Table of density of states near the Fermi level and Fermi velocity for crystals that contain palladium

For this report I calculated the density of states near the Fermi level and Fermi velocity of 12 crystals that contain palladium with LDA, using Quantum ESPRESSO 7.5, and the results are collected in the table. The mean atomic mass in the table is not a result of my calculations. It follows directly from the formula of each crystal.

| crystal | structure | DOS within 0.2 eV of the Fermi level (states/eV per atom) | mean atomic mass (u) | mean Fermi velocity (×10⁵ m/s) |
|---|---|---|---|---|
| Pd3Ir | P-3m1 | 1.66 | 127.87 | 2.52 |
| YPd2Sn | Heusler | 0.50 | 105.11 | 5.07 |
| HfGaPd2 | Heusler | 0.56 | 115.26 | 4.50 |
| PdTe2 | CdI2 type | 0.48 | 120.54 | 6.86 |
| LiHfPd2 | Heusler | 0.59 | 99.57 | 6.00 |
| PdPTe | Cm | 0.42 | 88.33 | 7.55 |
| MgPd | CsCl type | 0.42 | 65.36 | 6.41 |
| ScAlPd2 | Heusler | 0.47 | 71.19 | 6.36 |
| PdPtSi | half-Heusler | 0.45 | 109.86 | 6.47 |
| FePd | CsCl type | 1.50 | 81.13 | 2.75 |
| TaPd | P4/mmm | 0.71 | 143.69 | 5.36 |
| Pd3Te | Fm-3m | 0.44 | 111.72 | 6.72 |

The Fermi velocity and the density of states near the Fermi level mostly move in opposite directions: when the Fermi velocity is higher, the density of states near the Fermi level is usually lower. I noticed at least one case that does not fit. With 6.86 ×10⁵ m/s, the Fermi velocity of PdTe2 is higher than the 6.41 ×10⁵ m/s of MgPd, but the density of states near the Fermi level of PdTe2 is higher, at 0.48 states/eV per atom against 0.42 states/eV per atom.